This table collects the density and lattice parameter a of 14 crystals of space group I-4m2 that contain phosphorus. Each value was calculated in UPET 0.3.1 with PET-OMat-S+D3(BJ).

| crystal | density (g/cm³) | a (Å) |
|---|---|---|
| Ga3As2P | 4.911 | 3.961 |
| Al2GaSbP2 | 3.711 | 4.007 |
| GaIn2P3 | 4.586 | 4.051 |
| Al5Sb2P3 | 3.336 | 4.043 |
| Al2InP3 | 3.315 | 3.952 |
| Al2Ga3P5 | 3.436 | 3.854 |
| K5SrCaP3 | 2.200 | 5.166 |
| In5As4P | 5.372 | 4.293 |
| AlGa2P3 | 3.553 | 3.853 |
| GaIn2As2P | 5.180 | 4.163 |
| Al2InAs2P | 4.107 | 4.051 |
| Al3SbP2 | 3.200 | 4.010 |
| In2BAs2P | 5.294 | 3.883 |
| Cs5SrCaP3 | 3.909 | 5.417 |

Of all entries, In5As4P shows the highest density and K5SrCaP3 the lowest, with values of 5.372 g/cm³ and 2.200 g/cm³. The values in the table reveal no clear connection between density and lattice parameter a. Of the crystals in the table, 5 contain arsenic. Their mean density is 4.973 g/cm³, against 3.472 g/cm³ for the others.